### Crystals that contain cadmium: bulk modulus, Young's modulus and formation energy

The bulk modulus, Young's modulus and formation energy given here for 16 crystals that contain cadmium came from SevenNet-0+D3(BJ) calculations run in SevenNet 0.13.0. The mean atomic mass was worked out from the formula and was not part of the computed results.

```
crystal            mean atomic mass (u)  bulk modulus (GPa)  Young's modulus (GPa)  formation energy (eV/atom)
CdSe3C (R-3c)                        72               46.52                     25                        0.19
InCdBiTe (R3m)                      141               38.99                     23                       -0.13
MgCdHg2Te4 (Pm)                     131               38.73                     21                       -0.34
MgCdHg2Te4 (Pc)                     131               38.90                     22                       -0.34
CdS (wurtzite)                       72               59.05                     37                       -0.68
Mg2Zn3Cd2S7 (R3m)                    50               64.37                     58                       -0.97
CdO (zinc blende)                    64               95.77                     45                       -1.04
MgZn2Cd3O6 (C2)                      49              114.80                     72                       -1.45
MgZnCdO3 (Cm)                        42              115.53                     84                       -1.73
CsCdCO3F (P-6m2)                     46               57.82                     45                       -1.75
Mg2Zn2CdO5 (R3m)                     37              119.37                     87                       -1.86
ZnCdSiGeO6 (R3)                      37              160.98                    138                       -1.87
MgCdGe2O6 (R3)                       38              162.11                    177                       -1.90
AlInCdO4 (R3m)                       45              154.01                     89                       -1.97
Sr2CdTeO6 (C2/m)                     51              114.01                     89                       -2.09
Mg10ZnCdO12 (P-1)                    26              147.30                    214                       -2.57
```

- In most pairs of crystals, the one with the higher bulk modulus also had the higher Young's modulus.
- Not every pair followed it. MgZnCdO3 had a higher bulk modulus than Sr2CdTeO6 (115.53 GPa against 114.01 GPa), but a Young's modulus of 84 GPa, which was lower than the 89 GPa of Sr2CdTeO6.
- The bulk modulus was highest for MgCdGe2O6 and lowest for MgCdHg2Te4 (Pm), with values of 162.11 GPa and 38.73 GPa.